## Crystals that contain gallium: mean nearest-neighbour distance, band gap and density

The mean nearest-neighbour distance, band gap and density given here for 11 crystals that contain gallium are computed values. They come from r2SCAN calculations carried out with VASP 6.6.1.

```
crystal      structure  mean nearest-neighbour distance (Å)  band gap (eV)  density (g/cm³)
NbGaO4            C2/m                                 1.88           4.04              5.0
Al4GaP5           Imm2                                 2.37           1.91              2.7
AlGa2In2P5          C2                                 2.41           1.75              4.1
Li2GaBiO4        P-3m1                                 1.89           1.28              5.4
AlGaIn2As4       P-4m2                                 2.52           0.72              5.1
AlGaInBiSb4       Aem2                                 2.76           0.00              5.5
GaW3             Pm-3n                                 2.56           0.00             16.8
La3Ga2InPt3       Amm2                                 2.84           0.00             10.3
Hf3Ga2Cu4        P-62m                                 2.52           0.00             11.1
GaInTe2           R-3m                                 3.01           0.00              6.6
Zr10AlGaSi6      P-31m                                 2.76           0.00              5.9
```

Crystals with a higher density tend to have a smaller band gap. The trend is not strict. Compare NbGaO4 with Al4GaP5. The density is 5.0 g/cm³ for NbGaO4 and 2.7 g/cm³ for Al4GaP5. The band gap, however, is 4.04 eV for NbGaO4 and 1.91 eV for Al4GaP5, so that of NbGaO4 is larger. The density of GaW3 is the highest in this set, at 16.8 g/cm³. At the other end, Al4GaP5 has a density of 2.7 g/cm³.